**Films with (010) faces: band gap, ionisation energy and electron affinity**

The table lists band gap, ionisation energy and electron affinity for 6 films with (010) faces, calculated with PW91 in SIESTA. Geometries come from a prior relaxation with r2SCAN.

| crystal | crystal structure | film | band gap (eV) | ionisation energy (eV) | electron affinity (eV) |
|---|---|---|---|---|---|
| SrCaZn4P4(010) | C2/m | 4.0 Å | 1.862 | 4.1 | 2.2 |
| Pb5Se2S3(010) | Immm | 9.2 Å | 0.953 | 4.5 | 3.6 |
| ScIn2Cu3O6(010) | C2/m | 4.9 Å | 0.846 | 4.6 | 3.8 |
| AlGaS3(010) | Cc | 12.8 Å | 2.144 | 6.3 | 4.2 |
| AlGaIn2Sb4(010) | Cm | 6.8 Å | 0.235 | 4.6 | 4.4 |
| Cu2SnS3(010) | Cc | 17.5 Å | 0.197 | 4.8 | 4.6 |

On the whole, the ionisation energy is higher where the electron affinity is larger. Compared with AlGaS3(010), AlGaIn2Sb4(010) has the larger electron affinity (4.4 eV against 4.2 eV), yet its ionisation energy of 4.6 eV is lower than the 6.3 eV of AlGaS3(010). Mean ionisation energy: 5.2 eV for the 3 crystals that contain sulfur, 4.4 eV for the rest.